### Calculated formation energy and effective hole mass of crystals that contain indium

The table below lists the formation energy and effective hole mass of 8 crystals that contain indium, calculated with PBEsol in VASP. Whether every one of these crystals can actually be made is not settled by such calculations. Some are known only on paper.

```
crystal	structure	formation energy (eV/atom)	hole mass (mₑ)
Al4In8SbAsP10	Cm	-0.275	0.2
Ga5InAs2P4	Cm	-0.327	0.2
Sc4Al3GaIn2N10	Cm	-1.170	0.6
ScAlGaInS6	Cm	-1.021	0.6
Sc2AlIn2N5	R3m	-0.985	0.6
Al2GaIn2N5	R3m	-0.636	0.4
Sc4Al2GaInN8	Cmmm	-1.276	0.3
Na2ScInF6	Fm-3m	-2.813	0.9
```

Crystals with a larger effective hole mass generally have a lower formation energy. Against this tendency, the formation energy of Sc2AlIn2N5 is higher than that of Sc4Al2GaInN8, −0.985 eV/atom as opposed to −1.276 eV/atom, even though Sc2AlIn2N5 has the larger effective hole mass of the two (0.6 mₑ as opposed to 0.3 mₑ). For the 5 crystals that contain scandium, the mean effective hole mass comes to 0.6 mₑ, whereas the other crystals average 0.3 mₑ.